## Ionisation energy, mean nearest-neighbour distance and surface energy across films with (010) faces

We run PW91 calculations in SIESTA 5.4.2 on 6 films with (010) faces and collect their ionisation energy, mean nearest-neighbour distance and surface energy in the table below.

| crystal | crystal structure | film | ionisation energy (eV) | mean nearest-neighbour distance (Å) | surface energy (J/m²) |
|---|---|---|---|---|---|
| TaInO4(010) | P2/c | 5.8 Å | 7.18 | 1.951 | 0.7 |
| YTaO4(010) | P2/c | 10.8 Å | 7.39 | 1.969 | 0.7 |
| Au2O3(010) | Fdd2 | 13.0 Å | 6.48 | 2.013 | 1.2 |
| CuSbS2(010) | Pnma | 9.6 Å | 4.99 | 2.335 | 0.3 |
| GaIn2Sb3(010) | Imm2 | 13.8 Å | 4.35 | 2.775 | 0.4 |
| BaSbBr(010) | Fdd2 | 7.7 Å | 3.07 | 3.054 | 0.3 |

If we split the table, the 3 crystals that contain oxygen average 0.9 J/m² in surface energy, while the rest average 0.3 J/m². When the surface energy goes up, the ionisation energy mostly goes up with it. One exception shows up with Au2O3(010) and YTaO4(010): Au2O3(010) has the higher surface energy (1.2 J/m² against 0.7 J/m²), and still its ionisation energy is lower, 6.48 eV against 7.39 eV.